### The ionisation energy, band gap and electron affinity of films with (11-20) faces

Calculations with PBE, carried out in CP2K, provide the ionisation energy, band gap and electron affinity of the 12 films with (11-20) faces listed in the table below. The crystal structures used in these calculations had previously been relaxed with PBEsol.

| crystal | crystal structure | film | ionisation energy (eV) | band gap (eV) | electron affinity (eV) |
|---|---|---|---|---|---|
| ScAlN2(11-20) | – | 8 Å, Al at the surface | 3.7 | 0.70 | 3.0 |
| Sc5Al3Ga2N10(11-20) | – | 8 Å, Ga at the surface | 3.7 | 0.58 | 3.1 |
| Ge(11-20) | R-3 | 12.3 Å, H-capped | 4.2 | 0.29 | 3.9 |
| AlInCu2O4(11-20) | R-3m | 4.6 Å | 4.5 | 0.30 | 4.2 |
| AlGaCu2O4(11-20) | P-3m1 | 7.3 Å | 4.6 | 0.84 | 3.7 |
| Mg3ZnO4(11-20) | R-3m | 7.5 Å | 4.7 | 1.33 | 3.4 |
| GaInSb2(11-20) | P3m1 | 4.5 Å | 5.0 | 1.29 | 3.7 |
| In3SbAsP(11-20) | P3m1 | 4.4 Å | 5.1 | 1.50 | 3.6 |
| In2SbP(11-20) | P3m1 | 4.4 Å | 5.2 | 1.60 | 3.6 |
| SnC(11-20) | wurtzite | 3.6 Å, H-capped | 5.3 | 3.98 | 1.3 |
| AlGaPN(11-20) | P3m1 | 3.5 Å | 5.7 | 2.51 | 3.2 |
| GaInO3(11-20) | R3c | 5.3 Å | 6.8 | 1.40 | 5.4 |

The largest band gap in the table belongs to SnC(11-20), at 3.98 eV, while the smallest is that of Ge(11-20), at 0.29 eV. Crystals with a larger band gap tend to have a higher ionisation energy as well, although the relation is not strict. Compared with AlInCu2O4(11-20), ScAlN2(11-20) has the larger band gap (0.70 eV against 0.30 eV) and nevertheless the lower ionisation energy (3.7 eV against 4.5 eV), contrary to the tendency.